# Point defects in crystals that contain oxygen: gap between filled and empty levels and maximum atomic spin moment

Listed are 12 point defects in crystals that contain oxygen and their gap between filled and empty levels and maximum atomic spin moment. The calculations used PBE and were carried out in SIESTA.

\begin{tabular}{lrrrr}
\hline
crystal & crystal structure & defect & gap between filled and empty levels (eV) & max. spin moment of an atom (μB) \\
\hline
AlIn3O6 & R3 & Mo-doped, cell of 40 atoms & 0.000 & 2.22 \\
NiCO3 & R-3c & 8.33\% N & 0.093 & 1.60 \\
ScAlO3 & R3c & 25\% Pb & 0.141 & 0.22 \\
GeO2 & C2 & Sb-doped, cell of 24 atoms & 0.502 & 0.32 \\
Si2GeO6 & C2 & 4.17\% H & 0.746 & 0.38 \\
SnP2O7 & P-1 & F-doped, cell of 40 atoms & 0.231 & 0.42 \\
VO & R-3m & Cr-doped, cell of 32 atoms & 0.416 & 3.26 \\
TiSiN2O & Cc & Li interstitial, cell of 31 atoms & 0.054 & 0.32 \\
ZnSiO3 & R32 & Zn vacancy, cell of 39 atoms & 0.000 & 0.24 \\
SiGeO4 & I-4 & Al-doped, cell of 30 atoms & 0.000 & 0.22 \\
ScInSi2O7 & C2 & Si vacancy, cell of 32 atoms & 0.000 & 0.84 \\
HfO2 & – & Hf vacancy, sheet, cell of 35 atoms & 0.000 & 0.48 \\
\hline
\end{tabular}

The maximum atomic spin moment does not follow the gap between filled and empty levels in any consistent way here. The mean gap between filled and empty levels is 0.416 eV for the 3 crystals that contain germanium and 0.104 eV for all others.